**Bulk modulus, Young's modulus and volume per atom for crystals of three elements**

I calculated the bulk modulus, Young's modulus and volume per atom for 13 crystals of three elements with SevenNet-l3i5+D3(BJ), using SevenNet, and list the results below.

```
crystal         structure  bulk modulus (GPa)  Young's modulus (GPa)  volume per atom (Å³)
GaInSe2                Pm                29.4                  33.33                  27.0
Bi4SeS5                Pm                37.2                  46.59                  25.6
Sn2Se3S                Cm                29.8                  40.47                  25.3
Ti2SN2             Cmc2_1                38.6                  43.16                  16.9
TaNbP2               Imm2               198.3                 263.07                  15.5
ScAuO2               R-3m               138.1                  94.34                  13.9
GdScF6              P-3m1                94.2                 106.54                  13.9
KTaO3    cubic perovskite               190.4                 289.84                  12.9
Sc4InN5            I4/mmm               203.3                 312.05                  11.5
AlIn2N3              Immm               209.7                 246.64                  11.3
Sc5AlN6              P2/m               216.4                 340.66                  10.8
MgGeO3               C2/m               136.4                  91.99                  10.3
AlGa2N3              Immm               236.7                 290.98                   9.1
```

Of all entries, AlGa2N3 shows the highest bulk modulus (236.7 GPa) and GaInSe2 the lowest (29.4 GPa). Crystals with a higher Young's modulus mostly have a higher bulk modulus as well. KTaO3 goes against this. Its Young's modulus is higher than that of AlIn2N3 (289.84 GPa against 246.64 GPa), yet its bulk modulus is lower (190.4 GPa against 209.7 GPa). Taking only the 3 crystals that contain selenium, the mean bulk modulus is 32.1 GPa, compared with 166.2 GPa for all other entries.